Calculated formation energy and volume per atom of crystals of space group P4/mmm

The table lists formation energy and volume per atom for 18 crystals of space group P4/mmm, calculated with SevenNet-l3i5 in SevenNet 0.13.0.

| crystal | formation energy (eV/atom) | volume per atom (Å³) |
|---|---|---|
| Mn2CoNi | -0.020 | 11.906 |
| HfVN2 | -1.368 | 10.544 |
| Sr2ZrSnO6 | -2.692 | 14.355 |
| ZrHfSn2O6 | -2.349 | 14.506 |
| Mn6PdRuN2 | -0.215 | 11.753 |
| Zn4Se3S | -0.424 | 18.774 |
| NbO2F | -2.623 | 15.903 |
| Sr3HfSn2O9 | -2.579 | 14.005 |
| KLaTi2O6 | -3.057 | 12.224 |
| Mg3ZnS4 | -1.184 | 17.650 |
| ZrNbO4 | -2.737 | 11.095 |
| BaSrNb2O6 | -2.764 | 14.022 |
| CdPd | -0.409 | 17.620 |
| Mg2ZrSnO6 | -1.953 | 13.567 |
| K2TaNbO6 | -2.552 | 13.223 |
| ZnNi | -0.262 | 12.073 |
| La2In8Ir | -0.466 | 25.635 |
| Ni2HgSi | -0.205 | 13.463 |

The volume per atom ranges from 10.544 Å³ for HfVN2 to 25.635 Å³ for La2In8Ir. No pattern connecting formation energy and volume per atom emerges from this table.